With PBE in VASP 6.6.1, we calculate the effective electron mass and band gap of 12 crystals of space group I4/mmm that contain sulfur and list them below.

| crystal | electron mass (mₑ) | band gap (eV) |
|---|---|---|
| NaAgS | 0.44 | 1.8 |
| Pb5Te4S | 0.19 | 0.5 |
| Mg4Te2SeS | 0.26 | 0.9 |
| Pb3Te2S | 0.17 | 0.4 |
| RbAgS | 0.48 | 1.7 |
| Ba2Hf2SO5 | 0.43 | 2.2 |
| Mg5Te4S | 0.24 | 0.7 |
| BaS2 | 0.54 | 1.6 |
| Pb3SeS2 | 0.15 | 0.4 |
| ZnPb2S3 | 0.22 | 0.4 |
| Ba3Zr2S7 | 0.26 | 0.5 |
| Sc2SO2 | 4.75 | 1.7 |

The 4 crystals that contain lead have a mean band gap of 0.4 eV, while the others average 1.4 eV. Crystals with a larger band gap mostly have a larger effective electron mass as well. Ba2Hf2SO5 and BaS2 break the tendency. The band gap is larger for Ba2Hf2SO5 (2.2 eV, against 1.6 eV), while the effective electron mass is smaller for Ba2Hf2SO5 (0.43 mₑ, against 0.54 mₑ).